# Summary of minimum direct gap and formation energy for crystals of space group Pm

The following table summarises minimum direct gap and formation energy for 16 crystals of space group Pm. The values were computed in CP2K at the PBE level. Mean atomic masses are given for reference and were obtained from the formulae, not from the calculations.

```
crystal	minimum direct gap (eV)	formation energy (eV/atom)	mean atomic mass (u)
Nb3Ga3N8	1.972	-0.61	43
Ta2NbSbO10	1.531	-2.29	53
SrZrSnPbO6	2.648	-2.27	60
Ge3SnTe2SeS	0.722	-0.23	88
Al3BiO6	0.600	-2.30	39
Ga5InAs4P2	0.218	-0.34	69
ZrSn2N4	0.814	-0.18	55
Al3GaO6	3.155	-2.59	25
Lu2SiGeO7	4.019	-2.80	51
Zr3HfS8	1.227	-1.58	59
Ga3In4BN8	0.271	-0.08	49
TaNbAs2O8	2.195	-1.89	46
ScAl3O6	3.222	-2.94	22
Zr3HfO8	4.301	-3.45	48
ZrHf2N4	2.456	-1.60	72
MgZn2CdSe4	1.076	-0.80	73
```

At the ends of the range of the formation energy stand Ga3In4BN8 (-0.08 eV/atom) and Zr3HfO8 (-3.45 eV/atom). The formation energy and the minimum direct gap tend to move in opposite directions, a higher formation energy usually being accompanied by a smaller minimum direct gap.

One departure from this is found for Nb3Ga3N8 compared with Al3BiO6. The formation energy is higher for Nb3Ga3N8 (-0.61 eV/atom against -2.30 eV/atom), but the minimum direct gap is larger (1.972 eV against 0.600 eV). For SrZrSnPbO6 (-2.27 eV/atom) and Al3BiO6 (-2.30 eV/atom), the formation energy is nearly the same, whereas the minimum direct gap is 2.648 eV for the former and 0.600 eV for the latter. Averaged over the 8 crystals that contain oxygen, the formation energy is -2.57 eV/atom. For the remaining crystals the average is -0.68 eV/atom.